The table lists the formation energy and band gap of 8 crystals that contain gallium, calculated with PBE in Quantum ESPRESSO.

| crystal | formation energy (eV/atom) | band gap (eV) |
|---|---|---|
| Al5GaAs6 (Pmm2) | -0.463 | 1.400 |
| Ga4BiN3 (P-4m2) | -0.149 | 0.000 |
| AlGa4Sb5 (R3m) | -0.165 | 0.000 |
| AlGa2N3 (Cm) | -0.773 | 2.265 |
| Ga2In3As4P (R3m) | -0.259 | 0.000 |
| GaIn3As4 (Pm) | -0.245 | 0.000 |
| Ga2AsP (C2/m) | -0.251 | 0.458 |
| AlGa5Sb5N (Cm) | 0.000 | 0.000 |

The band gap is mostly smaller where the formation energy is higher, though not in every case. Ga2AsP and Ga2In3As4P run against this tendency: Ga2AsP has the higher formation energy (-0.251 eV/atom against -0.259 eV/atom), yet its band gap is larger (0.458 eV against 0.000 eV). AlGa5Sb5N shows the highest formation energy, 0.000 eV/atom, while AlGa2N3 shows the lowest formation energy, -0.773 eV/atom.